The band gap and effective electron mass of crystals of four elements

For 8 crystals of four elements, the table gives the band gap and effective electron mass. The values come from calculations with MS2, carried out in VASP. The crystal structures had been relaxed beforehand with a different method, r2SCAN+rVV10. No calculation enters the mean atomic mass. It is derived from the formula of each crystal.

| crystal | structure | band gap (eV) | mean atomic mass (u) | electron mass (mₑ) |
|---|---|---|---|---|
| Ca2GeSnF8 | P4mm | 3.8 | 35 | 0.71 |
| Sr2GeSnF8 | P4mm | 3.8 | 43 | 0.70 |
| GeSnPb2F8 | P4mm | 3.4 | 63 | 1.12 |
| NbSn2BiO6 | R3 | 1.8 | 64 | 1.05 |
| WMo3Te6S2 | Imm2 | 0.6 | 108 | 0.61 |
| GeBiSbTe4 | R3m | 0.5 | 131 | 0.10 |
| Pb4TeSe2S | Pm | 0.4 | 143 | 0.35 |
| SiPbTeC | R3m | 0.3 | 94 | 0.27 |

On the whole, the crystals with the larger band gap are those with the lower mean atomic mass. The tendency does not hold for GeBiSbTe4 and SiPbTeC. Although the band gap is larger for GeBiSbTe4, at 0.5 eV compared with 0.3 eV, its mean atomic mass of 131 u is higher than the 94 u of SiPbTeC. Of the crystals in the table, 3 contain fluorine. Their band gap averages 3.7 eV, against 0.7 eV for the others.